**Results for crystals that contain yttrium: band gaps**

This table covers 13 crystals that contain yttrium. Their band gaps come from BLYP calculations run in Quantum ESPRESSO 7.5. All calculations use structures previously relaxed with PBE. The mean atomic mass column is derived from each formula rather than computed.

<table>
<tr><th>crystal</th><th>structure</th><th>mean atomic mass (u)</th><th>band gap (eV)</th></tr>
<tr><td>YAlSi2O7</td><td>C2/m</td><td>25.8</td><td>4.7</td></tr>
<tr><td>YScSi2O7</td><td>C2/m</td><td>27.5</td><td>4.6</td></tr>
<tr><td>YAlO3</td><td>R-3c</td><td>32.8</td><td>5.1</td></tr>
<tr><td>Y2AlBN4</td><td>Cm</td><td>34.0</td><td>2.0</td></tr>
<tr><td>Y2SiGeO7</td><td>Pm</td><td>35.5</td><td>4.2</td></tr>
<tr><td>YAlN2</td><td>I4_1/amd</td><td>36.0</td><td>1.4</td></tr>
<tr><td>YGaN2</td><td>I4_1/amd</td><td>46.7</td><td>1.8</td></tr>
<tr><td>Y2ScInN4</td><td>I4/mmm</td><td>49.2</td><td>0.5</td></tr>
<tr><td>LaYO3</td><td>P3m1</td><td>55.2</td><td>4.1</td></tr>
<tr><td>YInN2</td><td>I4_1/amd</td><td>57.9</td><td>1.1</td></tr>
<tr><td>LuYO3</td><td>P3m1</td><td>62.4</td><td>4.5</td></tr>
<tr><td>YGa5Co</td><td>P4/mmm</td><td>70.9</td><td>0.0</td></tr>
<tr><td>YBi2ClO4</td><td>P4/mmm</td><td>75.8</td><td>1.5</td></tr>
</table>

At 5.1 eV, the band gap of YAlO3 is the largest in the set, and at 0.0 eV, that of YGa5Co is the smallest. Where the band gap is larger, the mean atomic mass is usually lower.

The tendency fails for LuYO3 and YAlN2. Although LuYO3 has the larger band gap, 4.5 eV against 1.4 eV, its mean atomic mass of 62.4 u is higher than the 36.0 u of YAlN2. YBi2ClO4 and Y2ScInN4 form a further exception. The band gap of YBi2ClO4, 1.5 eV, is larger than the 0.5 eV of Y2ScInN4, but its mean atomic mass, 75.8 u, is higher than the 49.2 u of Y2ScInN4. Averaged over the 7 crystals that contain oxygen, the band gap is 4.1 eV, against 1.1 eV for the rest. Down the group, the band gap goes up and down: YAlN2 1.4 eV, YGaN2 1.8 eV, YInN2 1.1 eV.